This table covers 6 point defects in crystals that contain boron. The density of states near the Fermi level and maximum atomic spin moment shown for each were calculated with PBE, with SIESTA as the code.

\begin{tabular}{lrrrr}
\hline
crystal & crystal structure & defect & DOS within 0.4 eV of the Fermi level (states/eV per atom) & max. spin moment of an atom (μB) \\
\hline
Mn2AlB2 & Cmmm & Mo-doped, cell of 25 atoms & 0.57 & 0.61 \\
Zr2FeB2 & P4/mbm & 25\% C & 0.51 & 1.04 \\
Nb3B4 & Immm & 16.7\% Cr, −2\% biaxial strain in the (001) plane & 0.35 & 1.36 \\
W2B & I4/mcm & Fe-doped, −2\% biaxial strain in the (001) plane, cell of 24 atoms & 0.53 & 1.58 \\
Mg3FeB8 & Cmmm & Mg vacancy (site 2 of 2), cell of 23 atoms & 0.34 & 1.90 \\
FeNiB & Amm2 & Pt-doped, cell of 24 atoms & 0.77 & 2.21 \\
\hline
\end{tabular}

- The largest maximum atomic spin moment in the table belongs to Pt-doped FeNiB (2.21 μB), and the smallest to Mo-doped Mn2AlB2 (0.61 μB).
- We see no clear link between the maximum atomic spin moment and the density of states near the Fermi level for these crystals.
- If we take only the 3 crystals that contain iron, the mean maximum atomic spin moment is 1.72 μB. For the rest it is 1.18 μB.